We calculated the volume per atom and Fermi velocity of 11 crystals that contain chromium with PBE, using VASP 6.6.1, and the results are collected in the table.

| crystal | volume per atom (Å³) | mean Fermi velocity (×10⁵ m/s) |
|---|---|---|
| HfCrCN (P4/mmm) | 10.7 | 4.1 |
| TiCrN2 (P3m1) | 11.5 | 3.3 |
| MnCrTe2 (R3m) | 31.4 | 3.4 |
| HfCrCN (P3m1) | 10.3 | 3.0 |
| CrMoC2 (P-3m1) | 9.5 | 2.9 |
| CrRe2 (P-3m1) | 14.1 | 4.3 |
| MnCrTe2 (P-3m1) | 22.6 | 3.6 |
| HfCrN2 (Pmm2) | 10.1 | 2.1 |
| NbCrN2 (P-6m2) | 9.7 | 2.2 |
| CrPtSe2 (P-3m1) | 18.4 | 4.3 |
| Cr2AsP (P-6m2) | 14.9 | 3.3 |

If we compare the volume per atom with the Fermi velocity, we find that the two rise together for the most part. The tendency does not always hold. For MnCrTe2 (R3m) the volume per atom is 31.4 Å³, for CrRe2 it is 14.1 Å³. The Fermi velocity of MnCrTe2 (R3m) is 3.4 ×10⁵ m/s, which is lower than the 4.3 ×10⁵ m/s of CrRe2. Averaged over the 5 crystals that contain nitrogen, the Fermi velocity comes to 2.9 ×10⁵ m/s. For the remaining crystals the mean is 3.6 ×10⁵ m/s.